### Films with (001) faces compared by ionisation energy, electron affinity and band gap

This table gives calculated values of the ionisation energy, electron affinity and band gap for 10 films with (001) faces, obtained with LDA in Quantum ESPRESSO 7.5. All calculations used structures previously relaxed with PBEsol.

| crystal | crystal structure | film | ionisation energy (eV) | electron affinity (eV) | band gap (eV) |
|---|---|---|---|---|---|
| ZnF2(001) | – | 8 Å, Zn at the surface | 7.91 | 4.488 | 3.426 |
| RbTcO4(001) | I4_1/a | 9.8 Å | 7.82 | 4.234 | 3.583 |
| Mg2Zn3F10(001) | – | 8 Å, Mg at the surface | 7.49 | 3.424 | 4.067 |
| NbNO(001) | P2_1/c | 7.6 Å | 7.16 | 5.559 | 1.603 |
| Zn3Hg2F10(001) | – | 8 Å, Hg at the surface | 7.15 | 5.028 | 2.119 |
| MgSiO3(001) | C2/c | 9.8 Å | 6.50 | 3.498 | 3.006 |
| TiO2(001) | I4_1/amd | 4.8 Å | 6.49 | 4.704 | 1.783 |
| PbTe(001) | rock salt | 9.6 Å | 4.75 | 4.026 | 0.726 |
| CsSbO2(001) | C2/c | 9.4 Å | 4.64 | 2.300 | 2.340 |
| PbS(001) | rock salt | 14.8 Å | 4.54 | 3.889 | 0.652 |

With some exceptions, the crystals with larger band gaps are also those with higher ionisation energies. CsSbO2(001) and NbNO(001) run against this tendency. Although the band gap of CsSbO2(001) is larger, 2.340 eV as against 1.603 eV, its ionisation energy (4.64 eV) is lower than that of NbNO(001) (7.16 eV). Likewise, Mg2Zn3F10(001) has a larger band gap than ZnF2(001) (4.067 eV versus 3.426 eV), while the ionisation energy of Mg2Zn3F10(001) is lower (7.49 eV versus 7.91 eV). Of the crystals listed, Mg2Zn3F10(001) has the largest band gap, 4.067 eV, and PbS(001) has the smallest, 0.652 eV. Among the 3 crystals that contain zinc, the band gap averages 3.204 eV, and among the others it averages 1.956 eV.